## Calculated outward shift of the neighbours, maximum gap near the Fermi level, maximum shift of a host atom and defect formation energy of point defects in crystals that contain tungsten

For 8 point defects in crystals that contain tungsten, the outward shift of the neighbours, maximum gap near the Fermi level, maximum shift of a host atom and defect formation energy were calculated with r2SCAN, using the unnamed plane-wave code. The results are collected in the following table.

| crystal | crystal structure | defect | mean outward shift of neighbours (Å) | max. gap near the Fermi level (eV) | max. shift of a host atom (Å) | defect formation energy (eV) |
|---|---|---|---|---|---|---|
| WSeS | – | S-on-W antisite, sheet, cell of 36 atoms | 0.1 | 0.54 | 0.187 | 5.58 |
| W2MoSeS5 | – | W vacancy (next to 5 S and 1 Se), sheet, cell of 26 atoms | 0.0 | 0.58 | 0.225 | 6.71 |
| W2MoS6 | – | Mo-on-S antisite (next to 2 Mo and 1 W), sheet, cell of 27 atoms | 0.0 | 0.66 | 0.099 | 5.43 |
| NiWO4 | P2/c | W-on-Ni antisite, cell of 24 atoms | 0.0 | 1.11 | 0.069 | 1.23 |
| W4SeS7 | – | S vacancy (site 1 of 3), sheet, cell of 35 atoms | 0.0 | 1.35 | 0.099 | 3.12 |
| WMoS4 | – | W-on-Mo antisite, sheet, cell of 36 atoms | 0.0 | 1.75 | 0.006 | 0.22 |
| K2WO4 | C2/m | O vacancy (site 1 of 3), cell of 27 atoms | 0.3 | 2.94 | 0.376 | 5.06 |
| SrW2O6 | C2/m | W vacancy, cell of 26 atoms | 0.1 | 3.95 | 0.459 | 0.09 |

Among the crystals of the table, the W vacancy in W2MoSeS5 had the highest defect formation energy, at 6.71 eV, and the W vacancy in SrW2O6 the lowest, at 0.09 eV. As a tendency, the maximum gap near the Fermi level decreased across the table as the defect formation energy increased. An exception was found in the O vacancy in K2WO4 and the W-on-Ni antisite in NiWO4. Although the defect formation energy was higher for the O vacancy in K2WO4 (5.06 eV) than for the W-on-Ni antisite in NiWO4 (1.23 eV), the maximum gap near the Fermi level of the O vacancy in K2WO4 was larger: 2.94 eV against 1.11 eV. Averaged over the 3 crystals that contain selenium, the defect formation energy came to 5.14 eV, against 2.41 eV for the remaining crystals.

Energies of the neutral defects were calculated for atoms exchanged with the pure elements.